**Memo on density and mean nearest-neighbour distance of crystals of three elements**

For 13 crystals of three elements I calculated the density and mean nearest-neighbour distance with rVV10 in Quantum ESPRESSO 7.5. The results are in the table that follows.

| crystal | density (g/cm³) | mean nearest-neighbour distance (Å) |
|---|---|---|
| LiAsBr4 (R-3m) | 4.389 | 2.7724 |
| W2Te3Se (P3m1) | 9.093 | 2.7140 |
| Sn2AsBr (Amm2) | 5.573 | 2.8754 |
| Pt2SeS3 (P3m1) | 7.963 | 2.4618 |
| Ca3H2I4 (I4/mmm) | 3.063 | 2.6445 |
| Ge2Bi2Te5 (P-3m1) | 6.801 | 3.0788 |
| HSeC2 (C2/c) | 2.886 | 1.3757 |
| LiSbBr4 (R-3m) | 4.477 | 2.8801 |
| InBSb2 (P3m1) | 5.695 | 2.4714 |
| SiPbSb2 (R3m) | 5.523 | 2.7204 |
| LiLaBr4 (R-3m) | 4.501 | 3.0085 |
| Na2PtH6 (Fm-3m) | 4.281 | 1.8628 |
| LiBiBr4 (R-3m) | 5.184 | 2.9173 |

There is no consistent pattern linking density to mean nearest-neighbour distance among these entries. In LiAsBr4 4.389 g/cm³, LiSbBr4 4.477 g/cm³, LiBiBr4 5.184 g/cm³, where a single element is replaced by the next one down its group each time, the density increases throughout. Of all entries, W2Te3Se shows the highest density (9.093 g/cm³), while HSeC2 shows the lowest density (2.886 g/cm³). I split the table into the 3 crystals that contain hydrogen and the remainder. The mean density is 3.410 g/cm³ in the first group and 5.920 g/cm³ in the second.